Density, Debye temperature and longitudinal speed of sound of crystals that contain ruthenium from calculation

All values of density, Debye temperature and longitudinal speed of sound in the table refer to 18 crystals that contain ruthenium and were computed with MACE at the MACE-MPA-0 level.

```
crystal,structure,density (g/cm³),elastic Debye temperature (K),longitudinal speed of sound (km/s)
RuO2,Pa-3,7.3,612.61,7.73
RuSi,CsCl type,8.5,536.85,7.41
Al2NiRu,P4/mmm,6.9,561.21,6.97
IrRu3O8,P2/m,7.9,472.92,6.59
Co2NiRuSi8,Cm,5.1,380.34,6.58
Co2RuMo,P4/mmm,10.4,506.73,6.39
V2Ir3Ru3,R-3m,14.5,481.49,6.14
Ta2NbRuO8,Cmmm,8.0,423.35,6.09
BaSrZrRuO6,Cm,6.1,430.38,5.80
Al2Ru,antifluorite,5.1,327.70,5.73
TiTaCo5Ru,Pmm2,10.5,425.33,5.66
NiCuRu,Imm2,10.0,399.57,5.54
Ni6Ru2Si3Ge,P3m1,8.4,278.76,5.45
Fe2PdRu,P4/mmm,9.7,395.51,5.15
MnPdPtRu,Pmmm,12.9,369.52,5.03
CrRuAs2,Pmc2_1,8.3,350.74,4.73
RuSnPb2O6,C2/m,9.0,328.70,4.72
ThRu2,cubic Laves,12.7,127.33,3.90
```

- A higher Debye temperature is mostly found in crystals whose longitudinal speed of sound is also higher.
- Not all pairs follow the trend. For Co2NiRuSi8, the longitudinal speed of sound is higher than for BaSrZrRuO6 (6.58 km/s against 5.80 km/s), while the Debye temperature of Co2NiRuSi8 (380.34 K) is lower than that of BaSrZrRuO6 (430.38 K).
- The Debye temperature ranges from 127.33 K for ThRu2 to 612.61 K for RuO2.